Calculations with r2SCAN, carried out in VASP 6.6.1, provide the band gap and volume per atom of the 17 crystals of space group R3m listed below. The mean atomic mass is not a calculated result. It follows directly from the chemical formula.

| crystal | band gap (eV) | mean atomic mass (u) | volume per atom (Å³) |
|---|---|---|---|
| MoSi7C8 | 0.0 | 24.29 | 10.646 |
| Sc2In2BN5 | 1.3 | 40.04 | 10.771 |
| Co2Ni2IrSi10 | 0.0 | 47.22 | 13.173 |
| B5SbAsP3 | 0.2 | 34.37 | 13.318 |
| PbZrO3 | 3.6 | 69.28 | 14.745 |
| CaSnO2 | 2.1 | 47.70 | 16.846 |
| MgAlGaS4 | 0.5 | 35.61 | 20.366 |
| CdRuP2 | 0.0 | 68.86 | 20.758 |
| AlGaAsP | 1.7 | 50.65 | 21.569 |
| Al4CdAs4S | 2.0 | 55.21 | 23.260 |
| MgCdS2 | 2.4 | 50.21 | 23.984 |
| Mg4CdSe2S3 | 2.8 | 46.38 | 24.556 |
| In5As2P2N | 0.0 | 79.99 | 24.665 |
| Ga2In2As3P | 0.4 | 78.10 | 24.936 |
| AlSbAsP | 0.0 | 63.66 | 26.724 |
| KNbSe3 | 0.3 | 73.78 | 27.657 |
| GaIn6SbAs6 | 0.0 | 95.00 | 28.557 |

As a rule, though not without exceptions, the crystals with the higher mean atomic mass are also those with the larger volume per atom. This does not hold for PbZrO3 and Mg4CdSe2S3. The mean atomic mass is 69.28 u for PbZrO3 and 46.38 u for Mg4CdSe2S3, whereas the volume per atom is 14.745 Å³ for PbZrO3 and 24.556 Å³ for Mg4CdSe2S3, so that the volume per atom of PbZrO3 is smaller. Co2Ni2IrSi10 and Mg4CdSe2S3 have almost equal mean atomic masses, 47.22 u and 46.38 u. Their volumes per atom, however, are clearly different: 13.173 Å³ and 24.556 Å³. Of the crystals in the table, GaIn6SbAs6 has the largest volume per atom, at 28.557 Å³, and MoSi7C8 has the smallest, at 10.646 Å³.